This brief covers 6 crystals that contain nitrogen. The Debye temperature and estimated Vickers hardness in the table come from my HSE06 calculations in VASP. The mean atomic mass is listed for reference. It was not computed. It is fixed by the formula.

```
crystal     structure  elastic Debye temperature (K)  mean atomic mass (u)  estimated Vickers hardness (GPa)
Al4GaAs3N2      I-4m2                            481                    43                              8.84
GaN          wurtzite                            643                    42                             17.67
GaAlN2           P3m1                            754                    31                             18.61
B2AsN           P-4m2                            955                    28                             27.91
AlN          wurtzite                            961                    20                             19.95
B2PN            P-4m2                           1352                    17                             34.97
```

Now compare mean atomic mass and estimated Vickers hardness. Crystals with a higher mean atomic mass mostly have a lower estimated Vickers hardness. This is a tendency, not a strict rule. Not every pair follows the trend. For B2AsN the mean atomic mass is 28 u and the estimated Vickers hardness is 27.91 GPa. For AlN they are 20 u and 19.95 GPa. So B2AsN has the higher mean atomic mass, but its estimated Vickers hardness is higher. Split the table in two. The 3 crystals that contain gallium have a mean estimated Vickers hardness of 15.04 GPa. The others have a mean of 27.61 GPa.